## Computed Debye temperature, shear modulus and Poisson's ratio for crystals that contain carbon

For 16 crystals that contain carbon, the Debye temperature, shear modulus and Poisson's ratio come from calculations with PET-OMat-S in UPET 0.3.1. The table collects them.

```
crystal       structure  elastic Debye temperature (K)  shear modulus (GPa)  Poisson's ratio
Nb3CrC2N2            Cm                          697.6                159.9             0.27
Hf2TiNb2C5         I4mm                          635.8                177.8             0.22
NbCr2Al2MoC2       P3m1                          591.2                105.8             0.24
TiNbMoC2            R3m                          577.8                113.8             0.28
TaMoC2            P-3m1                          576.1                169.7             0.26
Nb4C3N2            C2/m                          548.1                 95.3             0.24
TaNbCN             Pmma                          541.4                148.5             0.29
MgNi3C            Pm-3m                          487.2                 67.4             0.33
TaWCN               P-6                          476.4                147.9             0.29
TaNb4C5            Amm2                          461.5                 85.0             0.36
HfTa4NbC4          C2/m                          442.7                131.0             0.27
TaNb7C2N2            Pm                          441.5                 88.7             0.32
Ga2CS              P3m1                          424.1                 49.5             0.23
Ge5C3              P3m1                          419.2                 54.0             0.29
HfSiC2              R3m                          387.9                 54.2             0.35
Hf5P4C             I4/m                          372.1                 84.2             0.25
```

As a tendency, the Debye temperature is higher in crystals whose shear modulus is higher. TaNbCN and NbCr2Al2MoC2 break the tendency. With 148.5 GPa, TaNbCN has a higher shear modulus than NbCr2Al2MoC2, which has 105.8 GPa. Yet the Debye temperature of TaNbCN, 541.4 K, is lower than that of NbCr2Al2MoC2, 591.2 K. TaWCN and Nb4C3N2 form one more exception. The shear modulus is higher for TaWCN (147.9 GPa) than for Nb4C3N2 (95.3 GPa). The Debye temperature, however, is lower for TaWCN. It is 476.4 K, compared with 548.1 K for Nb4C3N2. The shear modulus is highest for Hf2TiNb2C5 (177.8 GPa) and lowest for Ga2CS (49.5 GPa).

Calculations of this kind do not tell us whether each crystal can be made. Some of them exist only on paper.